## Crystals that contain gallium and their calculated bulk modulus and effective electron mass

Calculations with PBE in GPAW have given us the bulk modulus and effective electron mass of 13 crystals that contain gallium, which are set out in the table below.

| crystal | structure | bulk modulus (GPa) | electron mass (mₑ) |
|---|---|---|---|
| Al2GaInSb4 | I-42m | 46.0 | 0.031 |
| LiGaAsI | R3m | 31.9 | 0.072 |
| AlGaIn2S6 | R3 | 81.2 | 0.095 |
| Ga2CdSe4 | I-4 | 32.0 | 0.139 |
| GaAl3As4 | P-43m | 66.4 | 0.142 |
| GaP | wurtzite | 78.7 | 0.177 |
| YGaN2 | P-4m2 | 132.1 | 0.217 |
| CaGa2Se4 | I-4 | 21.6 | 0.243 |
| Al3GaH12 | R-3m | 33.4 | 0.445 |
| Na2LiGa3Se3S3 | P31m | 43.7 | 0.447 |
| NbGaC2 | P6_3mc | 151.8 | 0.469 |
| Cs2GaAgCl6 | P-3m1 | 9.7 | 0.740 |
| VGaC2 | P6_3mc | 160.3 | 0.796 |

Among these crystals, VGaC2 has the highest bulk modulus, at 160.3 GPa, while Cs2GaAgCl6 has the lowest, at 9.7 GPa. No consistent trend links the bulk modulus to the effective electron mass across these crystals. The mean bulk modulus of the 3 crystals that contain selenium is 32.4 GPa. The crystals that remain have a mean bulk modulus of 79.2 GPa.